# Results: density and lattice parameter a of crystals of space group P3m1 that contain nitrogen

In the table, 7 crystals of space group P3m1 that contain nitrogen are listed together with their density and lattice parameter a, obtained from rev-vdW-DF2 calculations performed in VASP.

```
crystal,density (g/cm³),a (Å)
In2PN,5.52,3.85
ZnSnN2,6.36,3.41
Ga8P3N5,4.43,3.23
FeSnN2,6.40,3.13
Ga4B2P3N3,4.47,3.10
YAlB2N4,4.28,2.90
ScAlB2N4,3.58,2.84
```

When the crystals are compared in pairs, the one with the larger lattice parameter a usually also has the higher density. Compare In2PN and FeSnN2: the lattice parameter a is larger for In2PN (3.85 Å against 3.13 Å), whereas the density of In2PN is lower (5.52 g/cm³ against 6.40 g/cm³). This does not follow the tendency. For FeSnN2 and Ga4B2P3N3, the lattice parameters a agree closely (3.13 Å and 3.10 Å), while the density is 6.40 g/cm³ for the first and 4.47 g/cm³ for the second.